## Linear thermal expansion coefficient at 300 K and bulk modulus for a set of crystals of space group P4/mmm

Listed below are the linear thermal expansion coefficient at 300 K and bulk modulus of 6 crystals of space group P4/mmm. All values were obtained from calculations with r2SCAN in VASP.

| crystal | linear thermal expansion at 300 K (×10⁻⁶/K) | bulk modulus (GPa) |
|---|---|---|
| TiAlN2 | 7 | 279 |
| TaRh | 8 | 256 |
| MnFe | 9 | 314 |
| TiGaN2 | 10 | 242 |
| CaCdF4 | 16 | 102 |
| K2NiCl4 | 35 | 16 |

As a rule, the crystals with the larger linear thermal expansion coefficient at 300 K are those with the lower bulk modulus. An exception is found in MnFe and TiAlN2: MnFe has the larger linear thermal expansion coefficient at 300 K of the two (9 ×10⁻⁶/K against 7 ×10⁻⁶/K), yet its bulk modulus is higher than that of TiAlN2 (314 GPa against 279 GPa). The highest bulk modulus in the table is found for MnFe (314 GPa), the lowest for K2NiCl4 (16 GPa).